All entries in the table below, the minimum direct gap and volume per atom of 12 crystals of space group P3m1, are results of calculations with revTPSS performed in VASP 6.6.1.

| crystal | minimum direct gap (eV) | volume per atom (Å³) |
|---|---|---|
| In2AsP | 0.216 | 27.2 |
| AlGaInAs3 | 0.274 | 24.7 |
| HgPbTeSe | 0.497 | 37.2 |
| GaInP2 | 0.713 | 23.0 |
| Ga2AsP | 0.963 | 21.5 |
| Si2PbC3 | 0.977 | 12.8 |
| RbLiSO | 1.175 | 23.2 |
| Ga2CS | 1.352 | 16.1 |
| Si5Ge | 1.505 | 20.6 |
| Al2AsP | 2.151 | 21.7 |
| Si3SnC4 | 2.332 | 11.7 |
| Si2GeC3 | 2.907 | 10.8 |

Of the crystals in the table, Si2GeC3 has the largest minimum direct gap, at 2.907 eV, and In2AsP the smallest, at 0.216 eV. On the whole, the minimum direct gap is smaller in crystals whose volume per atom is larger, although not in every case. A counterexample is provided by Al2AsP and Si2PbC3. With a volume per atom of 21.7 Å³, Al2AsP lies above Si2PbC3 at 12.8 Å³, but its minimum direct gap, at 2.151 eV, is larger than the 0.977 eV found for Si2PbC3. Averaged over the 3 crystals that contain indium, the minimum direct gap is 0.401 eV, compared with 1.540 eV for the remaining ones. In the series Al2AsP 2.151 eV, Ga2AsP 0.963 eV, In2AsP 0.216 eV, only one element changes, moving down a group of the periodic table, and the minimum direct gap falls at every step.